## Calculated density and volume per atom for crystals of four elements

For 8 crystals of four elements, the density and volume per atom were calculated with rVV10 using the unnamed plane-wave code. The values are given below. No calculation is needed for the mean atomic mass, which is fixed by the formula of each crystal.

| crystal | structure | mean atomic mass (u) | density (g/cm³) | volume per atom (Å³) |
|---|---|---|---|---|
| Re3WSe6S2 | P3m1 | 106.7 | 8.747 | 20.26 |
| H7C14IN2 | P-1 | 13.8 | 2.059 | 11.10 |
| Ta2NbCN2 | Pm | 82.5 | 11.370 | 12.04 |
| TiNbMo2Te8 | Pmm2 | 112.8 | 6.874 | 27.25 |
| ScAl2B3N6 | P-6m2 | 17.9 | 2.287 | 13.03 |
| Re2W2Te7Se | P3m1 | 142.7 | 9.046 | 26.19 |
| H4CN2O | P2_12_12 | 7.5 | 1.487 | 8.38 |
| MgCd3Sn2O6 | P4mm | 57.9 | 5.712 | 16.84 |

On the whole, volume per atom increases along with mean atomic mass: where the mean atomic mass is higher, the volume per atom is usually larger too. A counterexample is given by Ta2NbCN2 and ScAl2B3N6. Although Ta2NbCN2 has the higher mean atomic mass (82.5 u against 17.9 u), a smaller volume per atom is obtained for it (12.04 Å³ against 13.03 Å³).

The smallest volume per atom is obtained for H4CN2O (8.38 Å³) and the largest volume per atom for TiNbMo2Te8 (27.25 Å³). Of the crystals listed, 4 contain nitrogen. Their mean volume per atom is 11.14 Å³, against 22.64 Å³ for the remainder.